Table of formation energy and Fermi velocity for crystals of space group P4/mmm

The table lists the formation energy and Fermi velocity of 13 crystals of space group P4/mmm, calculated with r2SCAN+rVV10 in the unnamed plane-wave code.

```
crystal  formation energy (eV/atom)  mean Fermi velocity (×10⁵ m/s)
TaNbC2                       −0.732                           9.005
Al2CoAg                      −0.296                           8.807
ZnNiCu2                      −0.123                           6.977
Al3Co                        −0.223                           6.273
TaVC2                        −0.630                           5.449
TaAlC2                       −0.247                           5.229
In2Co                         0.042                           5.154
Al2CoRu                      −0.614                           4.842
AlNi2Cu                      −0.385                           4.719
Al2CoCu                      −0.382                           4.560
Ti2AlW                       −0.297                           4.214
NiCu2Pt                      −0.063                           3.083
AlCuRh2                      −0.556                           2.896
```

Knowing the formation energy of a crystal in this table tells little about its Fermi velocity. For the 5 entries that contain copper, the mean Fermi velocity comes to 4.447 ×10⁵ m/s. The other entries average 6.122 ×10⁵ m/s. Al2CoAg and Ti2AlW share almost the same formation energy (−0.296 eV/atom and −0.297 eV/atom). The Fermi velocity still differs clearly, 8.807 ×10⁵ m/s for Al2CoAg against 4.214 ×10⁵ m/s for Ti2AlW. The Fermi velocity is highest for TaNbC2, at 9.005 ×10⁵ m/s, and lowest for AlCuRh2, at 2.896 ×10⁵ m/s.